Calculated Young's modulus, density and volume per atom are given for 14 crystals that contain molybdenum. The calculations were done with LDA in CP2K 2026.2.

| crystal | Young's modulus (GPa) | density (g/cm³) | volume per atom (Å³) |
|---|---|---|---|
| MoSnTe4 (P2/m) | 58.89 | 7.23 | 27.76 |
| MoTe2 (P6_3/mmc) | 78.94 | 7.85 | 24.78 |
| Mo2Te3Se (P-3m1) | 81.57 | 7.72 | 23.43 |
| Mo2Te3Se (P-6m2) | 82.49 | 7.73 | 23.41 |
| MoSe2 (P6_3/mmc) | 91.78 | 7.14 | 19.68 |
| MoAsBr (R3m) | 99.84 | 7.21 | 19.24 |
| CrMoSe4 (P-6m2) | 87.38 | 6.83 | 18.81 |
| MoSeS (R3m) | 102.71 | 6.33 | 18.10 |
| TiMoSeS3 (P3m1) | 70.08 | 4.90 | 18.01 |
| InMo (CsCl type) | 151.27 | 10.18 | 17.18 |
| MoS2 (P6_3/mmc) | 118.63 | 5.23 | 16.93 |
| TiMoS4 (Cm) | 93.82 | 4.46 | 16.87 |
| CrMoS4 (P-6m2) | 113.96 | 4.77 | 16.03 |
| MoGeO4 (Cmmm) | 325.07 | 6.48 | 9.93 |

- The Young's modulus and the volume per atom tend to move in opposite directions. A higher Young's modulus is mostly found with a smaller volume per atom.
- One exception is MoSe2 compared with TiMoSeS3: MoSe2 has the higher Young's modulus of the two (91.78 GPa against 70.08 GPa), yet its volume per atom is larger (19.68 Å³ against 18.01 Å³).
- Down one group, with all else kept, the Young's modulus falls step by step: MoS2 118.63 GPa, MoSe2 91.78 GPa, MoTe2 78.94 GPa.
- The Young's modulus ranges from 58.89 GPa for MoSnTe4 to 325.07 GPa for MoGeO4.